### Calculated volume per atom, formation energy and maximum atomic spin moment for crystals of four elements

The following table contains calculated values: the volume per atom, formation energy and maximum atomic spin moment of 6 crystals of four elements, obtained with PBE+U in VASP.

```
crystal,volume per atom (Å³),formation energy (eV/atom),max. spin moment of an atom (μB)
CsK2Ni2F7 (I4/mmm),15.56,-2.68,1.8
LiAlFeF6 (P321),11.06,-3.32,3.8
KFeMo2O8 (P-3m1),17.47,-2.08,4.3
BaSr2Co3O6 (P6_322),17.79,-1.98,2.5
MgCr3CdO8 (P6_3mc),11.69,-2.10,2.3
Li2FeBO4 (Pc),9.43,-2.33,4.2
```

In general, a larger volume per atom goes together with a higher formation energy. Not every pair follows this pattern. For CsK2Ni2F7 the volume per atom is 15.56 Å³ and for MgCr3CdO8 it is 11.69 Å³, so CsK2Ni2F7 has the larger volume per atom, yet the formation energy of CsK2Ni2F7, -2.68 eV/atom, is lower than the -2.10 eV/atom of MgCr3CdO8. The volume per atom is largest for BaSr2Co3O6, at 17.79 Å³, and smallest for Li2FeBO4, at 9.43 Å³. Calculations of this kind do not show whether all of these crystals can be made, and some of them exist only on paper.